Listed below are 14 point defects in crystals that contain palladium, each with its density of states near the Fermi level and defect formation energy, all calculated with PBE as implemented in the unnamed code.

| crystal | crystal structure | defect | DOS within 0.4 eV of the Fermi level (states/eV per atom) | defect formation energy (eV) |
|---|---|---|---|---|
| LaPd2Ge2 | I4/mmm | Pd vacancy, cell of 24 atoms | 0.608 | 1.420 |
| NiPdSi2 | P2_1/m | Ni interstitial, cell of 33 atoms | 0.321 | 0.119 |
| AuPdSn8 | C222 | Sn vacancy (site 2 of 2), cell of 29 atoms | 0.459 | 0.775 |
| Pd3Pb2As | R-3m | Pd-on-Pb antisite, cell of 24 atoms | 0.478 | 0.163 |
| La2Au5Pd5 | P-3m1 | Au vacancy (8-fold site), cell of 35 atoms | 0.447 | 0.844 |
| Zn2Cd4PdPt | Pmm2 | Pd-on-Zn antisite (next to 8 Cd, 2 Pt and 2 Zn), cell of 32 atoms | 0.342 | -0.781 |
| Pd3PtSiGe3 | Pm | Ge interstitial, cell of 33 atoms | 0.310 | 3.058 |
| HfPdBi | I4mm | Bi-on-Pd antisite, cell of 27 atoms | 0.585 | 2.140 |
| PdPtGe2 | Pmn2_1 | Pd vacancy, cell of 31 atoms | 0.316 | 1.261 |
| MnFePd6 | Fm-3m | Pd-on-Mn antisite, cell of 32 atoms | 0.953 | 1.044 |
| Ni2PdPtSi4 | Pm | Ni-on-Pd antisite, cell of 32 atoms | 0.310 | -0.017 |
| Ba2Hg3Pd7O14 | C2/m | Hg interstitial, cell of 27 atoms | 0.303 | 2.126 |
| Ni2Pd2Si3Ge | Pm | Ge interstitial, cell of 33 atoms | 0.339 | 2.724 |
| Au3Pd | Cu3Au type | Pd vacancy, cell of 31 atoms | 0.378 | 0.752 |

No clear relation between the defect formation energy and the density of states near the Fermi level is evident in this table. Separating out the 4 crystals that contain germanium gives a mean defect formation energy of 2.116 eV for this group and 0.717 eV for the others. At the extremes of the table are the Ge interstitial in Pd3PtSiGe3, whose defect formation energy of 3.058 eV is the highest defect formation energy listed, and the Pd-on-Zn antisite in Zn2Cd4PdPt, whose defect formation energy of -0.781 eV is the lowest defect formation energy. A similar defect formation energy does not guarantee a similar density of states near the Fermi level: the Bi-on-Pd antisite in HfPdBi and the Hg interstitial in Ba2Hg3Pd7O14, at 2.140 eV and 2.126 eV, have a density of states near the Fermi level of 0.585 states/eV per atom and 0.303 states/eV per atom respectively.